Density of states near the Fermi level, electron mean free path at 300 K and mean nearest-neighbour distance of crystals of space group P6_3/mmc

This table holds calculated density of states near the Fermi level, electron mean free path at 300 K and mean nearest-neighbour distance for 15 crystals of space group P6_3/mmc. The calculations used PBEsol and were run in the unnamed code. The mean atomic mass needs no calculation. It is fixed by the formula.

| crystal | DOS within 0.2 eV of the Fermi level (states/eV per atom) | mean atomic mass (u) | electron mean free path at 300 K (nm) | mean nearest-neighbour distance (Å) |
|---|---|---|---|---|
| Sc2In | 1.39 | 68.2 | 2 | 2.954 |
| GaMo2C | 0.56 | 68.4 | 4 | 2.261 |
| Pd | 2.16 | 106.4 | 4 | 2.733 |
| Ti2InB | 0.62 | 55.3 | 6 | 2.397 |
| RuB2 | 0.35 | 40.9 | 6 | 1.957 |
| Rh | 1.45 | 102.9 | 6 | 2.673 |
| V2GaC | 0.56 | 45.9 | 7 | 2.168 |
| Rh3Mo | 0.79 | 101.2 | 7 | 2.668 |
| Nb2AlN | 0.29 | 56.7 | 7 | 2.338 |
| Zr2AlN | 0.38 | 55.9 | 8 | 2.428 |
| Ti2AlN | 0.46 | 34.2 | 9 | 2.250 |
| Hf2AlN | 0.34 | 99.5 | 9 | 2.399 |
| VRh3 | 0.59 | 89.9 | 10 | 2.629 |
| CaIn2 | 0.17 | 89.9 | 23 | 3.006 |
| Au | 0.30 | 197.0 | 32 | 2.869 |

The density of states near the Fermi level and the electron mean free path at 300 K tend to move in opposite directions in this table. Compare VRh3 with RuB2. The density of states near the Fermi level is 0.59 states/eV per atom for VRh3 and 0.35 states/eV per atom for RuB2. The electron mean free path at 300 K is 10 nm for VRh3 and 6 nm for RuB2, so VRh3 has the longer electron mean free path at 300 K despite its higher density of states near the Fermi level.